The following table gives the calculated maximum shift of a host atom, density of states near the Fermi level and defect formation energy of 11 point defects in crystals that contain oxygen. The calculations were carried out with PBEsol in the unnamed plane-wave code.

| crystal | crystal structure | defect | max. shift of a host atom (Å) | DOS within 0.4 eV of the Fermi level (states/eV per atom) | defect formation energy (eV) |
|---|---|---|---|---|---|
| ZnCuO2 | P3m1 | Zn-on-Cu antisite (site 3 of 3), cell of 48 atoms | 0.053 | 0.675 | -1.9 |
| Ba6Bi3O2 | I4/mmm | O interstitial, cell of 34 atoms | 0.457 | 0.610 | -2.2 |
| Sr2Fe2Se2OF2 | I4/mmm | Sr vacancy, cell of 35 atoms | 0.272 | 0.572 | 4.9 |
| TiO | C2/m | O vacancy (site 3 of 3), cell of 29 atoms | 0.122 | 0.505 | 5.9 |
| CaCuO2 | P4/mmm | Ca vacancy, cell of 31 atoms | 0.139 | 0.319 | 7.1 |
| BaTa3O6 | R3m | Ta interstitial, cell of 31 atoms | 1.071 | 0.311 | 3.8 |
| CoPdO2 | R-3m | C interstitial, cell of 29 atoms | 0.190 | 0.308 | 3.7 |
| Ba2TiNbO6 | P4/mmm | Ti-on-Ba antisite, cell of 30 atoms | 0.157 | 0.306 | 4.0 |
| Sr3NbAl2O9 | P-3m1 | Nb-on-Al antisite, cell of 45 atoms | 0.132 | 0.244 | -3.3 |
| Ba2NbFeO6 | P4/mmm | O vacancy (next to 1 Fe and 1 Nb), cell of 29 atoms | 0.164 | 0.235 | 3.9 |
| CuBiTeO | P4/nmm | Cu-on-Te antisite, cell of 32 atoms | 0.210 | 0.221 | 2.4 |

The values of the density of states near the Fermi level are scattered without apparent order when they are set against the maximum shift of a host atom. A mean density of states near the Fermi level of 0.262 states/eV per atom is obtained for the 3 crystals that contain niobium, as compared with 0.440 states/eV per atom for the others. Among the crystals listed, the Zn-on-Cu antisite in ZnCuO2 has the highest density of states near the Fermi level, at 0.675 states/eV per atom, whereas the lowest density of states near the Fermi level, 0.221 states/eV per atom, belongs to the Cu-on-Te antisite in CuBiTeO. All defects are taken to be neutral. Their energies are given for atoms exchanged with the pure elements.